This section collects maximum zone-centre phonon frequency without LO shift, lattice parameter c and mean nearest-neighbour distance for 6 crystals of space group P6/mmm. All values are my own EAM results from LAMMPS 22 Jul 2025.

\begin{tabular}{lrrr}
\hline
crystal & max. phonon at Γ, no LO shift (cm⁻¹) & c (Å) & mean nearest-neighbour distance (Å) \\
\hline
Cu2W & 247.0 & 2.613 & 2.5088 \\
ZrTi2 & 273.2 & 2.951 & 2.8272 \\
Ti & 284.6 & 2.865 & 2.7250 \\
Ag & 166.0 & 2.785 & 2.7353 \\
Ta & 143.8 & 2.726 & 2.7199 \\
TaCu2 & 247.2 & 2.627 & 2.5125 \\
\hline
\end{tabular}

On the whole, the mean nearest-neighbour distance rises with the lattice parameter c, though not for every pair. Ti goes against this. Its lattice parameter c is larger than that of Ag (2.865 Å against 2.785 Å), yet its mean nearest-neighbour distance is smaller (2.7250 Å against 2.7353 Å). I find the largest value of lattice parameter c for ZrTi2, 2.951 Å, and the smallest for Cu2W, 2.613 Å.